For 8 crystals of space group Imm2 that contain oxygen, the minimum direct gaps were calculated with HSE03 in VASP 6.6.1. The results follow. The geometries come from an earlier relaxation with r2SCAN. The mean atomic mass is not a computed result. It follows from the chemical formula.

```
crystal    minimum direct gap (eV)  mean atomic mass (u)
Mg4Cd3O7                       2.4                  39.0
ZrHfTi2O8                      3.8                  41.1
Ti2SiGeO8                      2.9                  27.0
SiGeSn2O8                      3.4                  38.8
Mg2Zn3O5                       2.9                  32.5
Mg2Cd3O5                       1.7                  46.6
Hf2SiGeO8                      4.0                  48.8
Zr2SiGeO8                      3.9                  34.3
```

No clear relation between mean atomic mass and minimum direct gap is apparent in this table. Mg4Cd3O7 and SiGeSn2O8 are close in mean atomic mass, at 39.0 u and 38.8 u, yet well apart in minimum direct gap, at 2.4 eV and 3.4 eV. Averaged over the 3 crystals that contain magnesium, the minimum direct gap is 2.3 eV. The remaining crystals average 3.6 eV. No crystal in the table exceeds the minimum direct gap of Hf2SiGeO8, which is 4.0 eV. None falls below that of Mg2Cd3O5, which is 1.7 eV.